In this experiment 12 crystals that contain carbon were calculated with PET-MAD-S 1.6 in UPET, and their mean nearest-neighbour distance and density are set out below. The column of mean atomic mass derives from the formula alone, not from the calculations.

| crystal | structure | mean atomic mass (u) | mean nearest-neighbour distance (Å) | density (g/cm³) |
|---|---|---|---|---|
| Ba2Na2CS | P-6m2 | 60.79 | 2.828 | 4.008 |
| Zr5C2N3 | C2/m | 52.22 | 2.305 | 6.928 |
| ZrHfCN | P3m1 | 73.93 | 2.268 | 9.929 |
| HfSi4Ge4C | R3m | 59.34 | 2.267 | 4.989 |
| HfTa3C4 | Pm-3m | 96.17 | 2.249 | 14.043 |
| HfTa2C3 | P-3m1 | 96.07 | 2.247 | 13.863 |
| TaVC2 | P4/mmm | 63.98 | 2.167 | 10.438 |
| TiWCN | P3m1 | 64.43 | 2.154 | 10.396 |
| Si4GeC3 | Amm2 | 27.63 | 1.950 | 3.661 |
| VAlC2 | R3m | 25.49 | 1.899 | 3.596 |
| Si3C5 | P-43m | 18.04 | 1.737 | 3.287 |
| Si5C7 | Cm | 18.71 | 1.699 | 2.937 |

The highest density belongs to HfTa3C4 (14.043 g/cm³) and the lowest to Si5C7 (2.937 g/cm³). On the whole, the mean atomic mass is higher where the density is higher.

A departure from this is found for Zr5C2N3 and Ba2Na2CS. Although the density of Zr5C2N3 is higher (6.928 g/cm³ versus 4.008 g/cm³), its mean atomic mass is lower (52.22 u versus 60.79 u). Density is mean atomic mass over volume per atom, so the larger volume per atom of Ba2Na2CS (25.18 Å³ against 12.52 Å³ for Zr5C2N3) accounts for its lower density, even though its atoms are heavier. Another exception is found for TaVC2 and ZrHfCN. The density of TaVC2 (10.438 g/cm³) is higher than that of ZrHfCN (9.929 g/cm³), whereas the mean atomic mass of TaVC2, at 63.98 u, is lower than the 73.93 u obtained for ZrHfCN. Because the atoms of ZrHfCN take up more room than those of TaVC2, at 12.36 Å³ compared with 10.18 Å³, ZrHfCN is the less dense of the two in spite of its heavier atoms. The 3 crystals that contain tantalum have a mean density of 12.781 g/cm³, the remainder one of 5.526 g/cm³.